This table gives the lattice parameter a and density of 9 crystals of space group Fd-3m that contain aluminium. The figures were calculated, using PET-OMAD-S within UPET.

\begin{tabular}{lrr}
\hline
crystal & a (Å) & density (g/cm³) \\
\hline
LiAl & 6.32 & 1.79 \\
NaAlO2 & 7.97 & 2.15 \\
AlTlO2 & 8.01 & 6.81 \\
KAlO2 & 8.02 & 2.53 \\
RbAlO2 & 8.05 & 3.68 \\
CsAlO2 & 8.12 & 4.76 \\
MgAl & 8.46 & 2.25 \\
AlIn & 8.80 & 5.53 \\
AlH3 & 9.05 & 1.08 \\
\hline
\end{tabular}

The largest lattice parameter a in the table belongs to AlH3, at 9.05 Å, and the smallest to LiAl, at 6.32 Å. The density and the lattice parameter a show no obvious connection across these crystals. Down the group, the lattice parameter a climbs steadily: NaAlO2 7.97 Å, KAlO2 8.02 Å, RbAlO2 8.05 Å, CsAlO2 8.12 Å.